Here are 7 crystals of space group C222 that contain nitrogen. We calculated their formation energy and lattice parameter a with PET-OMat-S, using UPET 0.3.1.

| crystal | formation energy (eV/atom) | a (Å) |
|---|---|---|
| Ga2InN3 | -0.2892 | 4.7106 |
| TiVW2N2 | -0.5990 | 5.9508 |
| Ti3MoN2 | -1.1021 | 5.9532 |
| Y2Sc5AlN8 | -1.7073 | 6.5091 |
| Hf8C5N | -0.9884 | 6.5287 |
| Y2Sc5GaN8 | -1.5961 | 6.5337 |
| Y2Sc5InN8 | -1.5946 | 6.5855 |

Which crystal has the highest formation energy? That's Ga2InN3, at -0.2892 eV/atom. The lowest belongs to Y2Sc5AlN8, at -1.7073 eV/atom. The formation energy and the lattice parameter a mostly pull in opposite directions. The crystals with the higher formation energy tend to have the smaller lattice parameter a.

But look at Y2Sc5InN8 and Y2Sc5AlN8. Y2Sc5InN8 has the higher formation energy, -1.5946 eV/atom against -1.7073 eV/atom. Yet its lattice parameter a is larger: 6.5855 Å against 6.5091 Å. There are 3 crystals here that contain yttrium. On average their formation energy is -1.6327 eV/atom, against -0.7447 eV/atom for the remaining ones.